This table summarises the ionisation energy, minimum direct gap and electron affinity of 10 films that contain antimony. The values are not measured but were calculated with LAK in VASP 6.6.1. The geometries were not optimised in this step, having previously been relaxed with r2SCAN.

```
crystal           crystal structure    film  ionisation energy (eV)  minimum direct gap (eV)  electron affinity (eV)
KSbS2(001)                     C2/c   8.8 Å                     4.8                     1.70                     3.1
AlInSbP(11-20)                 P3m1   8.5 Å                     5.4                     1.77                     3.6
CdSb(010)                      Pbca  12.4 Å                     4.6                     0.95                     3.8
InSb(110)               zinc blende  11.5 Å                     4.7                     0.94                     3.8
Al2Ga3InSb6(010)                 Cm  13.1 Å                     4.8                     1.09                     3.8
Na3SbS4(001)                  I-43m  17.8 Å                     6.6                     2.76                     3.9
GaSb(10-10)                wurtzite   7.5 Å                     4.7                     0.99                     3.9
PbSbS2Br(100)                  C2/m  20.5 Å                     5.2                     1.09                     4.2
AlSb(11-20)                wurtzite   6.5 Å                     5.2                     1.25                     4.3
Al2GaSb3(010)                  Imm2   6.5 Å                     4.9                     0.72                     4.5
```

- The table shows a broad tendency for the ionisation energy to follow the minimum direct gap: where the minimum direct gap is larger, the ionisation energy is usually higher too.
- GaSb(10-10) departs from this tendency. Its minimum direct gap is larger than that of Al2GaSb3(010) (0.99 eV against 0.72 eV), yet its ionisation energy is lower (4.7 eV against 4.9 eV).
- Na3SbS4(001) stands at the upper end of the range, with a minimum direct gap of 2.76 eV, and Al2GaSb3(010) at the lower end, with 0.72 eV.